Calculated substitution energy and distance to the site's neighbours of point defects in crystals that contain tungsten

For 10 point defects in crystals that contain tungsten, the substitution energy and distance to the site's neighbours were calculated with PBEsol, using the unnamed code, and are collected in the table.

| crystal | crystal structure | defect | substitution energy (eV) | mean distance to neighbours (Å) |
|---|---|---|---|---|
| WSi2 | P6_222 | Co-doped, cell of 27 atoms | 0.23 | 2.5520 |
| WN | WC type | Rh-doped, cell of 36 atoms | 0.05 | 2.3405 |
| Ta15W | Pm-3m | Nb-doped, cell of 32 atoms | 0.00 | 2.8547 |
| WMoSi4 | Imma | Ge-doped, cell of 36 atoms | 0.70 | 2.6366 |
| W2MoSi6 | C2/m | As-doped, cell of 45 atoms | 1.15 | 2.6417 |
| ReW6 | C2/m | Mn-doped, cell of 28 atoms | 0.07 | 2.7050 |
| TaWSi4 | Cmmm | Ti-doped, cell of 36 atoms | -0.17 | 2.6217 |
| Zr2W2C3 | R3m | V-doped, cell of 28 atoms | -0.48 | 2.0414 |
| WMoN2 | P-3m1 | Nb-doped, cell of 36 atoms | -1.64 | 2.1794 |
| Ti7WC4 | R3m | B-doped, cell of 24 atoms | 1.30 | 2.1342 |

At the top of the range in distance to the site's neighbours stands Nb-doped Ta15W with 2.8547 Å. At the bottom stands V-doped Zr2W2C3 with 2.0414 Å. No clear relation between the distance to the site's neighbours and the substitution energy is seen in this table. The 4 crystals that contain silicon have a mean distance to the site's neighbours of 2.6130 Å, against 2.3759 Å for the remaining crystals. The defects are neutral, and their energies are given for atoms exchanged with the pure elements.